## Crystals of two elements: Young's modulus, density, volume per atom and maximum atomic spin moment

For 7 crystals of two elements, we calculated the Young's modulus, density, volume per atom and maximum atomic spin moment with r2SCAN as implemented in VASP.

```json
[
  {"crystal": "FeF2", "structure": "rutile", "Young's modulus (GPa)": 95, "density (g/cm³)": 4.33, "volume per atom (Å³)": 11.986, "max. spin moment of an atom (μB)": 3.7},
  {"crystal": "Mn3Sn", "structure": "Cu3Au type", "Young's modulus (GPa)": 103, "density (g/cm³)": 7.06, "volume per atom (Å³)": 16.679, "max. spin moment of an atom (μB)": 3.7},
  {"crystal": "NiF2", "structure": "rutile", "Young's modulus (GPa)": 115, "density (g/cm³)": 4.86, "volume per atom (Å³)": 11.011, "max. spin moment of an atom (μB)": 1.7},
  {"crystal": "FeO", "structure": "I4/mmm", "Young's modulus (GPa)": 185, "density (g/cm³)": 6.01, "volume per atom (Å³)": 9.928, "max. spin moment of an atom (μB)": 3.6},
  {"crystal": "Ni3Au", "structure": "Cu3Au type", "Young's modulus (GPa)": 191, "density (g/cm³)": 12.60, "volume per atom (Å³)": 12.295, "max. spin moment of an atom (μB)": 0.7},
  {"crystal": "NiO", "structure": "R-3m", "Young's modulus (GPa)": 264, "density (g/cm³)": 6.88, "volume per atom (Å³)": 9.017, "max. spin moment of an atom (μB)": 1.6},
  {"crystal": "CrB2", "structure": "P6/mmm", "Young's modulus (GPa)": 467, "density (g/cm³)": 5.18, "volume per atom (Å³)": 7.870, "max. spin moment of an atom (μB)": 2.2}
]
```

The Young's modulus is highest for CrB2 and lowest for FeF2. On the whole, the Young's modulus and the volume per atom move in opposite directions, with a higher Young's modulus mostly matching a smaller volume per atom. The tendency does not hold for Ni3Au and NiF2. Although Ni3Au has a higher Young's modulus, 191 GPa compared with 115 GPa, its volume per atom of 12.295 Å³ is larger than the 11.011 Å³ of NiF2.